## Results for crystals of space group Pmm2: shear modulus, longitudinal speed of sound and Debye temperature

The table below lists shear modulus, longitudinal speed of sound and Debye temperature for 9 crystals of space group Pmm2, all calculated with PET-OMat-S in UPET.

```
crystal      shear modulus (GPa)  longitudinal speed of sound (km/s)  elastic Debye temperature (K)
In3Cu3AgSn                 20.54                               3.322                            198
Fe8Co4Ni3Pd                42.85                               4.898                            330
MnFe2Ni5Pt4                94.82                               4.748                            377
Fe2Ni2PdPt3                82.82                               4.223                            336
Co3CuAg2Sn2                32.69                               4.035                            252
Ni2SiGe                    47.69                               5.426                            370
Fe8Co4NiPd3                30.84                               4.057                            270
Mn2CoNi                    97.02                               5.466                            494
Nb5VCoRh                   87.63                               6.002                            418
```

The longitudinal speed of sound is highest for Nb5VCoRh, at 6.002 km/s, and lowest for In3Cu3AgSn, at 3.322 km/s. In most cases a higher longitudinal speed of sound goes along with a higher Debye temperature. Compare Fe8Co4Ni3Pd with MnFe2Ni5Pt4: Fe8Co4Ni3Pd has the higher longitudinal speed of sound, 4.898 km/s against 4.748 km/s, and still its Debye temperature is lower, 330 K against 377 K.